### Computed formation energy, mean nearest-neighbour distance, density and maximum zone-centre phonon frequency without LO shift for a set of crystals of space group Cmcm

For 10 crystals of space group Cmcm, we report the formation energy, mean nearest-neighbour distance, density and maximum zone-centre phonon frequency without LO shift as obtained from calculations with PET-OMat-S, run in UPET 0.3.1.

| crystal | formation energy (eV/atom) | mean nearest-neighbour distance (Å) | density (g/cm³) | max. phonon at Γ, no LO shift (cm⁻¹) |
|---|---|---|---|---|
| Ta2WGe3 | 0.3152 | 2.59 | 12.1 | 273 |
| Fe2CoPt | −0.0701 | 2.47 | 11.9 | 266 |
| AgBi2 | 0.1199 | 3.08 | 9.9 | 97 |
| CoB | −0.3653 | 1.95 | 7.4 | 679 |
| Sc2AlN3 | −1.6262 | 2.10 | 4.1 | 646 |
| Mo3B | −0.1845 | 2.33 | 9.4 | 560 |
| LuSi | −0.7886 | 2.68 | 8.3 | 348 |
| ScZnAu | −0.6246 | 2.77 | 9.2 | 204 |
| CsAu2Br3 | −0.7161 | 2.85 | 5.8 | 188 |
| Zr3BiN | −0.9119 | 2.44 | 8.5 | 515 |

Across the table, crystals with a higher formation energy tend to have a higher density as well, although the trend is not strict. Set against Zr3BiN, CoB breaks the pattern: with −0.3653 eV/atom its formation energy is higher than the −0.9119 eV/atom of Zr3BiN, but with 7.4 g/cm³ its density is lower than the 8.5 g/cm³ of Zr3BiN. Among the crystals listed, the highest density belongs to Ta2WGe3 (12.1 g/cm³) and the lowest density to Sc2AlN3 (4.1 g/cm³).